**Change in volume per atom and distance to the site's neighbours of point defects in crystals that contain selenium from calculation**

Here we gather the calculated change in volume per atom and distance to the site's neighbours of 11 point defects in crystals that contain selenium. Every value was obtained with PBEsol using GPAW.

```
crystal     crystal structure                      defect  change in volume (%)  mean distance to neighbours (Å)
LiGa2CuSe4                I-4  Sn-doped, cell of 32 atoms                 2.450                           2.6907
ZnCdTeSe                 P3m1  Bi-doped, cell of 32 atoms                 1.814                           2.9990
Zn3CdTeSe3                 Cm                    8.33% Sb                 1.414                           2.8313
Cd6TeSeS4                P3m1  In-doped, cell of 36 atoms                 0.985                           2.5517
LiGaSeS                Pmn2_1  Hg-doped, cell of 32 atoms                 0.876                           2.6019
Ge4Te2SeS                  Pm  Cl-doped, cell of 32 atoms                 0.196                           3.0168
Cd5Se2S3                  R3m  As-doped, cell of 30 atoms                -0.163                           2.5639
Cd4Se3S                    Pm                    8.33% As                -0.196                           2.5722
Pb5SeS4                  Immm                       25% P                -2.076                           2.8891
Sn2TeSe                  R-3m                      25% As                -2.199                           2.9132
Sn4Te3Se                 C2/m                    12.5% Al                -3.120                           2.8725
```

Sn-doped LiGa2CuSe4 stands out with a change in volume per atom of 2.450 %, the largest in the table, while the change in volume per atom of Sn4Te3Se with 12.5% Al, at -3.120 %, is the smallest. Knowing the change in volume per atom of a crystal in this table tells us little about its distance to the site's neighbours, since the two are not related in any evident way.